# Calculated ionisation energy, band gap and surface energy of films with (010) faces that contain sulfur

Below are 9 films with (010) faces that contain sulfur with their ionisation energy, band gap and surface energy. All values were calculated with PBEsol in VASP.

| crystal | crystal structure | film | ionisation energy (eV) | band gap (eV) | surface energy (J/m²) |
|---|---|---|---|---|---|
| Ge2TeS(010) | Cm | 8.0 Å | 4.84 | 0.7 | 0.3 |
| Au2S3(010) | Fdd2 | 7.1 Å | 5.27 | 0.4 | 0.5 |
| AgPS3(010) | C2/m | 10.1 Å | 5.36 | 1.5 | 0.3 |
| InBiS3(010) | P2_1/m | 5.8 Å | 5.42 | 1.2 | 0.5 |
| CaZrS3(010) | Pnma | 7.4 Å | 5.48 | 1.4 | 0.7 |
| Li2ScBiS4(010) | C2/m | 7.6 Å | 5.55 | 2.3 | 0.6 |
| Li2Ga2Se3S(010) | Cm | 7.9 Å | 5.64 | 1.4 | 0.2 |
| AlAgSeS(010) | Cc | 12.2 Å | 5.81 | 1.7 | 0.4 |
| Ga2S3(010) | Cc | 12.8 Å | 5.91 | 1.7 | 0.5 |

Broadly, the larger the band gap, the higher the ionisation energy, though the rule is not strict. AgPS3(010) has a larger band gap than CaZrS3(010) (1.5 eV against 1.4 eV), but its ionisation energy, 5.36 eV, is lower than that of CaZrS3(010), 5.48 eV. The ionisation energy ranges from 4.84 eV for Ge2TeS(010) up to 5.91 eV for Ga2S3(010).